Using Quantum ESPRESSO, the substitution energy and density of states near the Fermi level of 6 point defects in crystals that contain tellurium were calculated with rev-vdW-DF2. The results are tabulated below.

```
crystal	crystal structure	defect	substitution energy (eV)	DOS within 0.4 eV of the Fermi level (states/eV per atom)
TiWTe4	P-6m2	As-doped, cell of 24 atoms	0.672	0.558
TiTe2	CdI2 type	Se-doped, cell of 27 atoms	-0.616	0.534
CdSiGe2Te5	P3m1	Al-doped, cell of 36 atoms	-0.760	0.477
TaWTe4	P-6m2	Bi-doped, cell of 24 atoms	2.400	0.362
Pt3TeSe5	P31m	Ag-doped, cell of 27 atoms	1.176	0.337
GaGe2SbTe5	P3m1	Mg-doped, cell of 36 atoms	-1.101	0.330
```

No clear relation between the density of states near the Fermi level and the substitution energy is seen in this table. As-doped TiWTe4 shows the highest density of states near the Fermi level of the table and Mg-doped GaGe2SbTe5 the lowest.